### Table of density and volume per atom for crystals with the cubic perovskite structure

This file holds density and volume per atom for 13 crystals with the cubic perovskite structure. The values come from PET-MAD-S 1.6 calculations run in UPET. Mean atomic mass comes from the chemical formula, not from the calculations.

| crystal | density (g/cm³) | mean atomic mass (u) | volume per atom (Å³) |
|---|---|---|---|
| CsSnI3 | 4.359 | 126.5 | 48.2 |
| CsGeBr3 | 4.345 | 89.1 | 34.0 |
| KTaS3 | 4.630 | 63.2 | 22.7 |
| BaSnO3 | 7.164 | 60.8 | 14.1 |
| BaTaO3 | 8.914 | 73.3 | 13.6 |
| SrSnO3 | 6.304 | 50.9 | 13.4 |
| CaSnO3 | 5.292 | 41.4 | 13.0 |
| BaLiH3 | 3.855 | 29.5 | 12.7 |
| MgSnO3 | 5.032 | 38.2 | 12.6 |
| MgAuF3 | 7.569 | 55.7 | 12.2 |
| KWO3 | 7.414 | 54.2 | 12.1 |
| AgHgH3 | 8.921 | 62.3 | 11.6 |
| LiSrH3 | 2.950 | 19.5 | 11.0 |

In most cases, the mean atomic mass is higher where the volume per atom is larger. This is a tendency, not a rule. CaSnO3 is an exception. Its volume per atom is larger than that of AgHgH3 (13.0 Å³ against 11.6 Å³). Yet its mean atomic mass is lower: 41.4 u against 62.3 u. The volume per atom is largest for CsSnI3 and smallest for LiSrH3. The values are 48.2 Å³ and 11.0 Å³.